### Calculated volume per atom and density across crystals that contain phosphorus

We compute the volume per atom and density of 15 crystals that contain phosphorus with PBEsol, using VASP, and collect the results in the table.

```
crystal        structure  volume per atom (Å³)  density (g/cm³)
Mn2AsP             P-6m2                13.509              6.6
NiP3                Im-3                14.481              4.3
AlSbPN               R3m                16.400              4.9
GaB2SbP2            P3m1                16.463              4.6
InB6Sb5P2            R3m                17.991              5.6
AlGa4P4N              Cm                18.141              4.1
Cu4BiAs2PS4           Pm                19.519              5.5
AlGa3InP5            R3m                21.172              4.0
V2Sb2P3Cl3          Pmm2                21.534              4.2
Ga6In2SbAsP6          P1                22.635              4.7
AlGaIn2P4           P3m1                22.749              4.1
Al2BiP              P3m1                25.653              4.8
GaInSbP       I2_12_12_1                26.641              5.3
AlIn4Sb2P3            Cm                27.547              5.0
AlIn7Sb5P3          P3m1                30.280              5.3
```

AlIn7Sb5P3 shows the largest volume per atom in the table (30.280 Å³), while Mn2AsP shows the smallest (13.509 Å³). The volume per atom does not follow the density in any clear way here. The study obtains each density as mean atomic mass over volume per atom, taking the mass in u and the volume in Å³ and converting to g/cm³ with a factor of 1.6605. Averaged over the 7 crystals that contain indium, the volume per atom comes to 24.145 Å³, against 18.212 Å³ for the rest.